Values of formation energy, volume per atom and Fermi velocity for 9 crystals of three elements are given below. They were calculated with GPAW at the LDA level.

```
crystal                formation energy (eV/atom)  volume per atom (Å³)  mean Fermi velocity (×10⁵ m/s)
InAuGe (half-Heusler)                        0.07                 21.11                             9.3
MgCuSe2 (P-6m2)                             −0.55                 20.95                             3.9
NbWMo2 (Heusler)                            −0.11                 15.51                             6.9
TiNbRu2 (Heusler)                           −0.45                 14.46                             3.3
NbNiSi (half-Heusler)                       −0.45                 14.38                             3.2
Li2AuAs (Heusler)                           −0.51                 14.18                             9.4
ZnNiPd2 (Pmm2)                              −0.18                 12.85                             2.7
ZrNbN2 (P4/mmm)                             −1.81                 10.83                             9.2
CoNiB2 (P4/mmm)                             −0.10                  7.43                             3.4
```

No clear link between the volume per atom and the formation energy is seen here.